### Data on point defects in crystals that contain palladium: substitution energy and change in volume per atom

For 12 point defects in crystals that contain palladium, the substitution energy and change in volume per atom were calculated with MACE-MPA-0 using MACE 0.3.16, and the results are given below.

<table>
<tr><th>crystal</th><th>crystal structure</th><th>defect</th><th>substitution energy (eV)</th><th>change in volume (%)</th></tr>
<tr><td>LiCuPd2</td><td>Heusler</td><td>In-doped, cell of 32 atoms</td><td>−0.48</td><td>0.90</td></tr>
<tr><td>HfPdSi</td><td>Pnma</td><td>Ga-doped, cell of 24 atoms</td><td>0.75</td><td>0.74</td></tr>
<tr><td>Pd6Si2Ge</td><td>P-62m</td><td>Al-doped, cell of 27 atoms</td><td>−0.42</td><td>0.48</td></tr>
<tr><td>Li2AlPd</td><td>F-43m</td><td>Zn-doped, cell of 32 atoms</td><td>0.39</td><td>0.16</td></tr>
<tr><td>Cu5Au2Pd</td><td>P4/mmm</td><td>Ag-doped, cell of 32 atoms</td><td>0.35</td><td>−0.06</td></tr>
<tr><td>Pd</td><td>fcc</td><td>Pt-doped, cell of 27 atoms</td><td>−0.07</td><td>−0.12</td></tr>
<tr><td>LiAl2Pd</td><td>Heusler</td><td>Mn-doped, cell of 32 atoms</td><td>0.29</td><td>−0.39</td></tr>
<tr><td>PdSe2</td><td>Pa-3</td><td>Cu-doped, cell of 24 atoms</td><td>0.47</td><td>−0.40</td></tr>
<tr><td>Pd2Ir</td><td>CdI2 type</td><td>Co-doped, cell of 27 atoms</td><td>0.02</td><td>−0.59</td></tr>
<tr><td>BaPd5</td><td>P6/mmm</td><td>K-doped, cell of 36 atoms</td><td>2.29</td><td>−0.64</td></tr>
<tr><td>PdGe</td><td>Pnma</td><td>Si-doped, cell of 32 atoms</td><td>−0.15</td><td>−0.71</td></tr>
<tr><td>FePdSi4</td><td>R-3m</td><td>Ni-doped, cell of 24 atoms</td><td>−0.48</td><td>−2.19</td></tr>
</table>

No clear connection between the substitution energy and the change in volume per atom appears in these data. The largest change in volume per atom in the table belongs to In-doped LiCuPd2, at 0.90 %, and the smallest to Ni-doped FePdSi4, at −2.19 %.

Only neutral defects are considered. Atoms removed or added are exchanged with the pure elements.